## The band gaps of crystals of space group R-3m

Using VASP 6.6.1 at the r2SCAN+D4 level, we have calculated the band gaps of 13 crystals of space group R-3m, and the table below sets them side by side. The starting point for these calculations was a set of structures already relaxed with PBE+D3(BJ). We should add that the mean atomic mass does not come from the calculations, since it is fixed by the chemical formula alone.

| crystal | band gap (eV) | mean atomic mass (u) |
|---|---|---|
| MgCl2 | 6.43 | 31.74 |
| GaS | 1.90 | 50.89 |
| CdCl2 | 4.05 | 61.10 |
| MgIn2Se4 | 0.87 | 81.40 |
| CdBr2 | 3.37 | 90.74 |
| Sb2Se3 | 0.00 | 96.09 |
| Bi2SO2 | 1.50 | 96.40 |
| Bi2S3 | 0.83 | 102.83 |
| Bi2TeO2 | 0.00 | 115.51 |
| Sb2Te3 | 0.00 | 125.26 |
| Bi2Se3 | 0.43 | 130.97 |
| Bi2TeSe2 | 0.80 | 140.70 |
| Bi2Te3 | 0.47 | 160.15 |

Along Bi2S3 0.83 eV, Bi2Se3 0.43 eV, Bi2Te3 0.47 eV, where only one element changes and it descends its group, the band gap shows no consistent rise or fall. On the whole, crystals with a higher mean atomic mass tend to have a smaller band gap, although the trend is not without exceptions. The tendency does not hold for Bi2TeSe2 and Sb2Se3. With a higher mean atomic mass (140.70 u against 96.09 u), Bi2TeSe2 still has a larger band gap (0.80 eV against 0.00 eV). Averaging over the 4 crystals that contain tellurium, we obtain a band gap of 0.32 eV, whereas the rest of the table gives 2.15 eV.